### A comparison of change in volume per atom and distance to the site's neighbours among tin-doped crystals that contain silicon

The entries of the following table give the change in volume per atom and distance to the site's neighbours of 13 tin-doped crystals that contain silicon, as computed with PBEsol in the unnamed code.

| crystal | crystal structure | defect | change in volume (%) | mean distance to neighbours (Å) |
|---|---|---|---|---|
| Ba2SiO4 | Pnma | Sn-doped, cell of 28 atoms | 5.181 | 1.9458 |
| SiN2 | Pa-3 | Sn-doped, cell of 48 atoms | 2.920 | 2.0765 |
| Co2NiSi6 | I4/mmm | Sn-doped, cell of 36 atoms | 2.216 | 2.4423 |
| TiFe4Si3 | P4/mmm | Sn-doped, cell of 32 atoms | 2.690 | 2.4680 |
| Si11Ge3 | Cm | Sn-doped, cell of 28 atoms | 1.630 | 2.5508 |
| CoNiSi2 | Pmc2_1 | Sn-doped, cell of 32 atoms | 2.379 | 2.5539 |
| CsEuSi4 | Pmmm | Sn-doped, cell of 24 atoms | 2.036 | 2.5557 |
| BaSi2 | P4_332 | Sn-doped, cell of 48 atoms | 1.321 | 2.6327 |
| TiSi | Pnma | Sn-doped, cell of 32 atoms | 2.234 | 2.6842 |
| Pt2Si | I4/mmm | Sn-doped, cell of 24 atoms | 2.527 | 2.7587 |
| Ti8Si7Ge | C2/m | Sn-doped, cell of 32 atoms | 2.969 | 2.8453 |
| Hf2SiGeTe2 | P-4m2 | Sn-doped, cell of 24 atoms | 6.438 | 2.9702 |
| Zr5Si3 | P6_3/mcm | Sn-doped, cell of 32 atoms | 1.517 | 2.9774 |

Here the distance to the site's neighbours varies without any evident dependence on the change in volume per atom. The two ends of the range in change in volume per atom are marked by Sn-doped Hf2SiGeTe2, with 6.438 %, and by Sn-doped BaSi2, with 1.321 %. The change in volume per atom is nearly identical for Sn-doped SiN2 and Sn-doped Ti8Si7Ge, at 2.920 % and 2.969 %, but their distance to the site's neighbours differs markedly, being 2.0765 Å and 2.8453 Å respectively.